# The formation energy, volume per atom and density of crystals that contain antimony

For a first look at crystals that contain antimony, the table shows the formation energy, volume per atom and density of 16 of them, as calculated with PBE+D3(BJ) in VASP. The mean atomic mass is worked out from the formula, not from the calculations.

```
crystal        structure  formation energy (eV/atom)  volume per atom (Å³)  density (g/cm³)  mean atomic mass (u)
GaB5Sb2N4           Amm2                       0.214                  12.6            4.635                  35.3
B7SbP8              Imm2                       0.457                  16.4            2.822                  27.8
BSbP2               P3m1                       0.229                  16.6            4.864                  48.6
Zn2HgSbP            P4mm                       0.160                  23.4            6.878                  96.8
SbAsP2Cl2          P-6m2                       0.121                  24.4            3.734                  54.9
In2Sb2Te3Se3         R3m                      -0.297                  28.1            6.455                 109.3
CaHg2Sb2          I4/mmm                      -0.237                  28.6            7.950                 137.0
Bi3SbTe3S3           R3m                      -0.285                  28.7            7.103                 122.8
AgSb2             P2_1/c                       0.142                  28.9            6.731                 117.1
BiSb3Te4S2           R3m                      -0.194                  29.1            6.563                 114.9
GeSnBi2Sb2Te8         Cm                      -0.175                  31.8            6.997                 133.8
LiInBi7SbTe14         Pm                      -0.272                  32.0            7.548                 145.5
Bi3SbTe6              Pm                      -0.202                  33.1            7.590                 151.4
ScIn2Sb2As         P-6m2                      -0.149                  33.1            4.952                  98.8
InSb            wurtzite                      -0.030                  35.0            5.605                 118.3
BiSbI6               R-3                      -0.727                  41.3            5.492                 136.5
```

The highest formation energy belongs to B7SbP8 (0.457 eV/atom), and the lowest to BiSbI6 (-0.727 eV/atom). As a general tendency, the mean atomic mass is lower where the formation energy is higher. GeSnBi2Sb2Te8 and In2Sb2Te3Se3 go against this. With -0.175 eV/atom, GeSnBi2Sb2Te8 has the higher formation energy (for In2Sb2Te3Se3 it is -0.297 eV/atom), but the mean atomic mass of GeSnBi2Sb2Te8, 133.8 u, is higher than that of In2Sb2Te3Se3, 109.3 u. A further exception shows up when we compare AgSb2 with ScIn2Sb2As. Even though AgSb2 has the higher formation energy of the two (0.142 eV/atom versus -0.149 eV/atom), the mean atomic mass of AgSb2 is higher, with 117.1 u while ScIn2Sb2As reaches 98.8 u. The 3 crystals that contain boron have a mean formation energy of 0.300 eV/atom. For the others, the mean is -0.165 eV/atom.